## Band gap, mean nearest-neighbour distance and density of crystals of space group P4/mmm

I ran 10 crystals of space group P4/mmm through VASP at the r2SCAN+D3(BJ) level. The table gives their band gap, mean nearest-neighbour distance and density. The mean atomic mass is not a result of the runs. It comes from the formula.

| crystal | band gap (eV) | mean nearest-neighbour distance (Å) | density (g/cm³) | mean atomic mass (u) |
|---|---|---|---|---|
| GaInTe2 | 0.0 | 3.013 | 6.67 | 109.9 |
| Ba2TeS | 2.1 | 3.371 | 4.70 | 108.6 |
| La2AsN | 0.0 | 2.895 | 6.25 | 91.7 |
| InAuO2 | 0.0 | 2.218 | 9.72 | 85.9 |
| CsLaPb2O6 | 0.0 | 2.299 | 8.38 | 78.2 |
| Al2SbP | 0.0 | 2.678 | 4.37 | 51.7 |
| Li2MgHgF6 | 0.6 | 2.142 | 3.84 | 35.3 |
| Mg4SiGe | 0.3 | 2.728 | 2.62 | 33.0 |
| Li2MgCdF6 | 2.9 | 2.131 | 3.10 | 26.5 |
| Li2MgZnF6 | 4.1 | 2.090 | 3.05 | 21.8 |

If you sort by density, the band gap mostly drops as you go. A higher density tends to mean a smaller band gap. It doesn't hold for every pair. Ba2TeS has a density of 4.70 g/cm³ and Mg4SiGe one of 2.62 g/cm³. Still, the band gap of Ba2TeS (2.1 eV) is larger than that of Mg4SiGe (0.3 eV).

Look at Li2MgZnF6 4.1 eV, Li2MgCdF6 2.9 eV, Li2MgHgF6 0.6 eV. One element goes down its group, and the band gap goes down every time. The 3 crystals that contain fluorine have a mean band gap of 2.5 eV. The others average 0.3 eV.